Data on band gaps for crystals that contain tin

Calculations with DD-RSH-CAM in VASP 6.6.1 gave the band gaps shown here for 12 crystals that contain tin. The crystal structures were relaxed beforehand with r2SCAN. The mean atomic mass is not a calculated result. It follows from the chemical formula.

| crystal | mean atomic mass (u) | band gap (eV) |
|---|---|---|
| Sn3N4 (P6_3/m) | 58.88 | 1.643 |
| Cu2ZnSnS4 (P-42c) | 54.93 | 1.678 |
| SiSn5N8 (Pm) | 52.41 | 2.155 |
| SiSn2N4 (P2_1/m) | 45.93 | 3.012 |
| SnO2 (Pa-3) | 50.24 | 3.572 |
| SnO2 (Pbcn) | 50.24 | 4.460 |
| ZrSnO4 (Cmmm) | 45.66 | 5.034 |
| HfSnO4 (Cmmm) | 60.20 | 5.334 |
| Ba3HfSnO7 (I4mm) | 68.43 | 5.716 |
| Ba2SnO4 (I4/mmm) | 65.34 | 5.729 |
| Ca3HfSnO7 (I4mm) | 44.12 | 5.973 |
| HfSnO4 (Pnc2) | 60.20 | 6.126 |

The band gap is largest for HfSnO4 (Pnc2) (6.126 eV) and smallest for Sn3N4 (1.643 eV). In this set, the mean atomic mass shows no clear dependence on the band gap. Mean band gap: 5.243 eV for the 8 crystals that contain oxygen, 2.122 eV for the rest.